Below we give the mean nearest-neighbour distance and effective electron mass for 18 sheets that contain sulfur, as calculated with r2SCAN+D3(BJ) in VASP.

| crystal | form | mean nearest-neighbour distance (Å) | electron mass (mₑ) |
|---|---|---|---|
| Bi2Te2S | 2 layers | 3.015 | 0.10 |
| GaInS2 | 4 layers | 2.428 | 0.23 |
| SiS2 | 3 layers | 2.145 | 0.27 |
| W3SeS5 | single layer | 2.418 | 0.31 |
| Sn4TeSe4S3 | 2 layers | 2.658 | 0.32 |
| WSeS | 2 layers | 2.451 | 0.33 |
| W2MoSeS5 | single layer | 2.414 | 0.38 |
| Hf3Se5S | single layer | 2.606 | 0.38 |
| WMoS4 | single layer | 2.402 | 0.38 |
| SnS2 | 4 layers | 2.567 | 0.40 |
| W2Se3S | 2 layers | 2.468 | 0.43 |
| Ga2SeS | 3 layers | 2.393 | 0.44 |
| WMoTe2S2 | 2 layers | 2.513 | 0.47 |
| PtSnS4 | 2 layers | 2.422 | 0.50 |
| GaS | single layer | 2.327 | 0.52 |
| ZrS2 | 2 layers | 2.564 | 0.54 |
| WS2 | 4 layers | 2.406 | 0.57 |
| TiPt2Se4S2 | 2 layers | 2.437 | 1.01 |

The effective electron mass ranges from 0.10 mₑ for Bi2Te2S to 1.01 mₑ for TiPt2Se4S2. Across the table, the mean nearest-neighbour distance gives no clear indication of the effective electron mass. GaInS2 and TiPt2Se4S2 have nearly the same mean nearest-neighbour distance (2.428 Å and 2.437 Å) but clearly different effective electron mass (0.23 mₑ and 1.01 mₑ).